Below are 6 crystals that contain silicon. Their electronic permittivity, effective electron mass and birefringence were calculated with r2SCAN. The program was the unnamed code. Structure relaxation was done separately, with PBEsol.

```
crystal         electronic relative permittivity  electron mass (mₑ)  birefringence, extraordinary less ordinary index
ZrSi2N4 (R3m)                               7.08               0.854                                             0.243
Zr3Si3N8 (P-6)                              5.51               0.477                                             0.074
Hf3Si3N8 (P-6)                              5.13               0.441                                             0.057
Si3N4 (P31c)                                4.03               0.681                                            -0.013
Zr3Si3N8 (R3)                               6.48               1.089                                            -0.053
Hf3Si3N8 (R3)                               6.07               0.984                                            -0.065
```

The electronic permittivity and the effective electron mass tend to rise together. There may be exceptions. An exception is ZrSi2N4. Its electronic permittivity of 7.08 is higher than the 6.48 of Zr3Si3N8 (R3). Its effective electron mass of 0.854 mₑ is smaller than the 1.089 mₑ of Zr3Si3N8 (R3). No crystal in the table has an effective electron mass above that of Zr3Si3N8 (R3), which is 1.089 mₑ. No crystal has one below that of Hf3Si3N8 (P-6), which is 0.441 mₑ.